Change in volume per atom and distance to the site's neighbours of point defects in crystals that contain calcium from calculation

The table below lists the change in volume per atom and distance to the site's neighbours of 8 point defects in crystals that contain calcium, calculated at the PBEsol level with Quantum ESPRESSO.

| crystal | crystal structure | defect | change in volume (%) | mean distance to neighbours (Å) |
|---|---|---|---|---|
| CaN2 | I4/mmm | O-doped, cell of 24 atoms | 1.848 | 1.48 |
| CaGaN | P4/nmm | O-doped, cell of 24 atoms | -0.660 | 1.91 |
| Ca2Mn3O8 | C2/m | Sb-doped, cell of 26 atoms | 3.235 | 2.03 |
| Ca2Si | Pnma | Co-doped, cell of 24 atoms | -3.809 | 2.49 |
| CaF2 | fluorite | 6.25% Ba | 2.867 | 2.56 |
| Ca2TeSe | R3m | 14.3% Br | 0.493 | 3.03 |
| Ca2AlCd2As | P-6 | Pb-doped, cell of 36 atoms | 1.312 | 3.09 |
| Ca4Te3Se | Pm-3m | Pb-doped, cell of 32 atoms | 0.726 | 3.15 |

Among the crystals in the table, Sb-doped Ca2Mn3O8 has the largest change in volume per atom (3.235 %), whereas Co-doped Ca2Si has the smallest (-3.809 %). Within this table, the distance to the site's neighbours and the change in volume per atom show no clear relation to each other.